## The band gap, maximum zone-centre phonon frequency without LO shift and volume per atom of crystals that contain zinc as calculated

Here we gather the calculated band gap, maximum zone-centre phonon frequency without LO shift and volume per atom of 9 crystals that contain zinc. Every value was obtained with LDA using CP2K 2026.2.

```
crystal,structure,band gap (eV),"max. phonon at Γ, no LO shift (cm⁻¹)",volume per atom (Å³)
ZnGeN2,P-6m2,0.000,666,12.298
Zn2Sn3O5,I4/mmm,0.000,567,14.873
ZnP4,P2_1/c,0.000,478,17.455
Zn3PbS4,P3m1,0.453,345,21.431
Zn2HgSbP,P4mm,0.000,258,22.249
ZnCdHgS3,P3m1,0.356,336,22.515
ZnSnAsP,P3m1,0.000,326,22.906
ZnInCuSe3,Cm,0.000,236,23.028
ZnSnSe2,P-4m2,0.000,193,27.973
```

Crystals with a larger volume per atom tend to have a lower maximum zone-centre phonon frequency without LO shift, although this is a tendency rather than a strict rule. A counterexample is provided by ZnCdHgS3, whose volume per atom of 22.515 Å³ is larger than the 22.249 Å³ of Zn2HgSbP, while its maximum zone-centre phonon frequency without LO shift (336 cm⁻¹) is nevertheless higher than the 258 cm⁻¹ of Zn2HgSbP. ZnGeN2 stands out with a maximum zone-centre phonon frequency without LO shift of 666 cm⁻¹, the highest in the table, while the maximum zone-centre phonon frequency without LO shift of ZnSnSe2, at 193 cm⁻¹, is the lowest.